Calculated density of states near the Fermi level, density and volume per atom of crystals of space group P4/nmm

The 10 crystals of space group P4/nmm in the table are listed with their density of states near the Fermi level, density and volume per atom. These were obtained from calculations with r2SCAN in the unnamed plane-wave code.

| crystal | DOS within 0.2 eV of the Fermi level (states/eV per atom) | density (g/cm³) | volume per atom (Å³) |
|---|---|---|---|
| ThSbS | 0.4 | 8.46 | 25.23 |
| LiCdBi | 0.3 | 7.66 | 23.74 |
| LiMgSb | 0.1 | 3.93 | 21.53 |
| YPt2SnP | 0.4 | 10.69 | 19.54 |
| ThPt2Ge2 | 0.4 | 13.37 | 19.06 |
| TaMo | 0.6 | 13.77 | 16.70 |
| SnSO | 0.4 | 5.69 | 16.21 |
| TaRuGe | 0.6 | 12.34 | 15.91 |
| ThNi2P2 | 0.4 | 9.04 | 15.11 |
| CuGeO2 | 0.3 | 4.98 | 14.03 |

Highest value of density: TaMo, 13.77 g/cm³. Lowest value: LiMgSb, 3.93 g/cm³. A higher density generally goes with a higher density of states near the Fermi level. Compare LiCdBi with SnSO: the density is 7.66 g/cm³ and 5.69 g/cm³, so LiCdBi has the higher density. The density of states near the Fermi level of LiCdBi (0.3 states/eV per atom) is nevertheless lower than that of SnSO (0.4 states/eV per atom).